**Computed formation energy and density of states near the Fermi level for crystals that contain nitrogen**

All formation energy and density of states near the Fermi level values for the 9 crystals that contain nitrogen below were calculated in VASP 6.6.1 at the MS0 level.

| crystal | structure | formation energy (eV/atom) | DOS within 0.2 eV of the Fermi level (states/eV per atom) |
|---|---|---|---|
| LuZrN2 | R-3m | −1.875 | 0.23 |
| YZrN2 | R-3m | −1.859 | 0.23 |
| LaZrN2 | R-3m | −1.650 | 0.26 |
| Zr4CN3 | Cmmm | −1.628 | 0.28 |
| Hf4CN3 | Cmmm | −1.620 | 0.25 |
| Ti4CN3 | Cmmm | −1.617 | 0.35 |
| Nb4CN3 | Cmmm | −0.880 | 0.36 |
| Ga2In2AsN3 | R3m | −0.034 | 0.07 |
| Si4CN3 | Cmmm | 0.564 | 0.23 |

Across these entries, the formation energy does not follow the density of states near the Fermi level in any recognizable way. Going down the group in the series Ti4CN3 0.35 states/eV per atom, Zr4CN3 0.28 states/eV per atom, Hf4CN3 0.25 states/eV per atom, the density of states near the Fermi level falls at each step.

The density of states near the Fermi level ranges from 0.07 states/eV per atom for Ga2In2AsN3 up to 0.36 states/eV per atom for Nb4CN3. The 5 crystals that contain carbon have a mean density of states near the Fermi level of 0.29 states/eV per atom, while the remaining ones average 0.20 states/eV per atom.